The following table holds the effective electron mass and band gap of 11 crystals that contain oxygen. Each value was obtained from a PBEsol calculation in Quantum ESPRESSO 7.5.

```json
[
  {"crystal": "LiCr4SbO8", "structure": "I-4m2", "electron mass (mₑ)": 0.8, "band gap (eV)": 0.888},
  {"crystal": "TiGe2SnO6", "structure": "P4mm", "electron mass (mₑ)": 0.5, "band gap (eV)": 1.086},
  {"crystal": "GaSbO4", "structure": "C2/m", "electron mass (mₑ)": 0.2, "band gap (eV)": 1.323},
  {"crystal": "TaNb2VO10", "structure": "Amm2", "electron mass (mₑ)": 1.1, "band gap (eV)": 1.846},
  {"crystal": "Ta3VO10", "structure": "P-4", "electron mass (mₑ)": 0.6, "band gap (eV)": 2.087},
  {"crystal": "SrHfAl2O6", "structure": "P4/mmm", "electron mass (mₑ)": 0.6, "band gap (eV)": 2.210},
  {"crystal": "BaLa2ZrO6", "structure": "P2_1/c", "electron mass (mₑ)": 0.6, "band gap (eV)": 2.419},
  {"crystal": "K3NaTeSO8", "structure": "P3m1", "electron mass (mₑ)": 0.7, "band gap (eV)": 2.597},
  {"crystal": "ScCuSi2O6", "structure": "C2/c", "electron mass (mₑ)": 0.8, "band gap (eV)": 2.748},
  {"crystal": "ZrHfGe2O8", "structure": "P-4m2", "electron mass (mₑ)": 0.6, "band gap (eV)": 3.073},
  {"crystal": "HfGeO4", "structure": "I4_1/amd", "electron mass (mₑ)": 0.4, "band gap (eV)": 4.210}
]
```

The band gap is largest for HfGeO4 (4.210 eV). It is smallest for LiCr4SbO8 (0.888 eV). Within this set, knowing the effective electron mass of a crystal says little about its band gap. The 3 crystals that contain hafnium have a mean band gap of 3.164 eV. The others average 1.874 eV.

Band gaps calculated with PBEsol are usually smaller than measured ones. Such calculations cannot establish that all of these crystals can be made. Some of them have only been described on paper.